**Calculated maximum zone-centre phonon frequency without LO shift and lattice parameter a of crystals of space group P4mm that contain germanium**

Below are maximum zone-centre phonon frequency without LO shift and lattice parameter a of 10 crystals of space group P4mm that contain germanium. All values were calculated with MACE-MPA-0 in MACE 0.3.16.

| crystal | max. phonon at Γ, no LO shift (cm⁻¹) | a (Å) |
|---|---|---|
| VSiGe | 370.5 | 3.1923 |
| PdPtGe2 | 203.6 | 3.5319 |
| CdCoNiGe | 208.4 | 2.8937 |
| IrRuSiGe | 351.2 | 2.9464 |
| Zr2Ge2TeO | 296.1 | 3.5328 |
| TiIrRuGe | 260.5 | 3.1275 |
| LiLaZn4Ge4 | 224.1 | 4.3124 |
| LiLaCu4Ge4 | 219.8 | 4.1882 |
| Hf2Ge2TeO | 348.1 | 3.5227 |
| Ti2Ge2TeO | 395.0 | 3.4222 |

LiLaZn4Ge4 has the largest lattice parameter a in the table, 4.3124 Å, and CdCoNiGe the smallest, 2.8937 Å. Between the maximum zone-centre phonon frequency without LO shift and the lattice parameter a of these crystals no clear connection appears. Ti2Ge2TeO 3.4222 Å, Zr2Ge2TeO 3.5328 Å, Hf2Ge2TeO 3.5227 Å: only one element changes, down the group, and the lattice parameter a does not move in one direction. These results say nothing about whether every listed crystal can be made, and some have never existed outside of paper.